### Crystals that contain zinc, transverse speed of sound, Poisson's ratio and bulk modulus

Here are 7 crystals that contain zinc. Their transverse speed of sound, Poisson's ratio and bulk modulus were calculated with PBE in VASP. Mean atomic mass comes straight from the formula, not from the calculations.

<table>
<tr><th>crystal</th><th>transverse speed of sound (km/s)</th><th>mean atomic mass (u)</th><th>Poisson's ratio</th><th>bulk modulus (GPa)</th></tr>
<tr><td>MgZnSnO4 (Imma)</td><td>3.2</td><td>39</td><td>0.3284</td><td>145.2</td></tr>
<tr><td>MgZnSe2 (P4/mmm)</td><td>2.7</td><td>62</td><td>0.2641</td><td>65.0</td></tr>
<tr><td>Zn2SeO (Cmmm)</td><td>2.2</td><td>56</td><td>0.3426</td><td>74.2</td></tr>
<tr><td>ZnCdO2 (P3m1)</td><td>2.1</td><td>52</td><td>0.3834</td><td>102.8</td></tr>
<tr><td>ZnSnCl6 (R-3)</td><td>2.0</td><td>50</td><td>0.2543</td><td>23.8</td></tr>
<tr><td>ZnRhIrGe (F-43m)</td><td>1.9</td><td>108</td><td>0.3961</td><td>200.8</td></tr>
<tr><td>ZnPbCl6 (R-3)</td><td>1.7</td><td>61</td><td>0.2465</td><td>19.5</td></tr>
</table>

ZnRhIrGe tops the table in Poisson's ratio with 0.3961, while ZnPbCl6 sits at the bottom with 0.2465. The bulk modulus and the Poisson's ratio tend to move together: higher bulk modulus, higher Poisson's ratio.

MgZnSnO4 breaks the pattern relative to Zn2SeO, with a higher bulk modulus (145.2 GPa vs 74.2 GPa) but a lower Poisson's ratio (0.3284 vs 0.3426). For the 3 entries that contain oxygen, the Poisson's ratio averages 0.3515. The remaining ones average 0.2903.